### Crystals that contain tin: bulk modulus and elastic constant C11

The table lists the calculated bulk modulus and elastic constant C11 of 10 crystals that contain tin, obtained with HSE06 in the unnamed code.

| crystal | structure | bulk modulus (GPa) | C11 (GPa) |
|---|---|---|---|
| SnO2 | I-42d | 16.16 | 36.3 |
| Zn2Sn | antifluorite | 52.52 | 58.6 |
| AuSn | NiAs type | 82.29 | 103.1 |
| NiAu2Sn | P4/mmm | 137.17 | 162.1 |
| CuPd2Sn | P4/mmm | 147.61 | 189.9 |
| CoSn | P6/mmm | 148.84 | 265.8 |
| IrSn | P6/mmm | 180.98 | 319.6 |
| CdSnO3 | R3c | 177.87 | 325.5 |
| FeSn | CsCl type | 170.94 | 327.1 |
| ZnSnO3 | R3c | 195.94 | 339.5 |

The bulk modulus broadly follows the elastic constant C11: crystals whose elastic constant C11 is higher mostly have a higher bulk modulus. Although the elastic constant C11 of FeSn is higher than that of IrSn (327.1 GPa against 319.6 GPa), its bulk modulus is lower (170.94 GPa against 180.98 GPa). SnO2 has the lowest bulk modulus (16.16 GPa), and ZnSnO3 the highest (195.94 GPa).